**Results: density and volume per atom for crystals that contain oxygen**

I ran PBE calculations in VASP for 8 crystals that contain oxygen and collected their density and volume per atom in the table below. I did not calculate the mean atomic mass. It is fixed by the formula of each crystal. Measured volumes are usually a little smaller than those from PBE, so measured densities are usually a little higher than these.

```
crystal	structure	mean atomic mass (u)	density (g/cm³)	volume per atom (Å³)
LaHfO	P4/nmm	111.1	7.82	23.6
Zn3GeO	P4/mmm	57.0	6.17	15.3
Zn2O	I4/mcm	48.9	6.57	12.4
Mg3ZnO4	Cmmm	25.3	4.32	9.7
K2ZrO2	Immm	40.3	2.08	32.2
PbO2	R-3m	79.7	8.88	14.9
Zn6O	P3m1	58.3	6.55	14.8
TaPbO4	P-1	75.4	9.15	13.7
```

Sorting by density roughly sorts by mean atomic mass too, since higher densities tend to come with higher mean atomic masses. An exception is TaPbO4: its density is higher than that of LaHfO (9.15 g/cm³ against 7.82 g/cm³), yet its mean atomic mass is lower (75.4 u against 111.1 u). The larger volume per atom of LaHfO, 23.6 Å³ against 13.7 Å³ for TaPbO4, makes it the less dense crystal, even with its heavier atoms. Density is mean atomic mass over volume per atom, so nothing else is needed to explain this. TaPbO4 has the highest density in the table, 9.15 g/cm³, and K2ZrO2 has the lowest density, 2.08 g/cm³.